**Band gaps for a set of crystals that contain cadmium**

Using Quantum ESPRESSO with r2SCAN, band gaps were computed for 10 crystals that contain cadmium, and these values make up the table below. Unlike the other columns, the mean atomic mass comes from the chemical formula, not from the calculations.

```
crystal            mean atomic mass (u)  band gap (eV)
CdZnS2 (P4/mmm)                   60.48           0.00
CdH2 (fluorite)                   38.14           0.00
MgZn2CdO4 (P3m1)                  41.43           0.34
CdS (rock salt)                   72.23           0.58
Zn2CdHgS4 (Cm)                    71.50           1.17
CdS (zinc blende)                 72.23           1.39
CdP2 (Pna2_1)                     58.12           1.59
CdP2 (P4_32_12)                   58.12           1.63
Cd2HF3 (Pn-3m)                    47.14           3.22
CdF2 (fluorite)                   50.14           3.65
```

For this set, knowing mean atomic mass tells us little about band gap. Averaged over the 3 crystals that contain zinc, the band gap comes to 0.50 eV, compared with 1.72 eV for the rest.